Calculations with SIESTA 5.4.2 at the BLYP level yielded the density, minimum direct gap and bulk modulus reported below for 8 crystals that contain fluorine. The mean atomic mass given in the table follows from the composition alone and does not depend on the calculations.

<table>
<tr><th>crystal</th><th>density (g/cm³)</th><th>minimum direct gap (eV)</th><th>bulk modulus (GPa)</th><th>mean atomic mass (u)</th></tr>
<tr><td>YF3 (ReO3 type)</td><td>2.84</td><td>7.7</td><td>78.2</td><td>36.5</td></tr>
<tr><td>CsRbSiF6 (F-43m)</td><td>3.42</td><td>7.0</td><td>18.5</td><td>40.1</td></tr>
<tr><td>ScF3 (ReO3 type)</td><td>2.49</td><td>6.5</td><td>92.6</td><td>25.5</td></tr>
<tr><td>MgF2 (fluorite)</td><td>3.22</td><td>6.7</td><td>114.6</td><td>20.8</td></tr>
<tr><td>CsRbGeF6 (F-43m)</td><td>3.63</td><td>5.6</td><td>13.8</td><td>45.0</td></tr>
<tr><td>SrF2 (fluorite)</td><td>4.02</td><td>6.7</td><td>67.6</td><td>41.9</td></tr>
<tr><td>InF3 (ReO3 type)</td><td>3.79</td><td>3.5</td><td>85.7</td><td>43.0</td></tr>
<tr><td>CaF2 (fluorite)</td><td>3.01</td><td>7.3</td><td>73.3</td><td>26.0</td></tr>
</table>

The bulk modulus tends to decrease as the mean atomic mass increases, so that crystals whose mean atomic mass is higher mostly show a lower bulk modulus. This trend does not hold for every pair, however. Of InF3 and CsRbSiF6, InF3 has the higher mean atomic mass (43.0 u against 40.1 u), yet its bulk modulus (85.7 GPa) is higher than that of CsRbSiF6 (18.5 GPa). The bulk modulus ranges from 13.8 GPa for CsRbGeF6 to 114.6 GPa for MgF2. Replacing one element by its heavier group neighbour lowers the bulk modulus at each step of the series MgF2 114.6 GPa, CaF2 73.3 GPa, SrF2 67.6 GPa.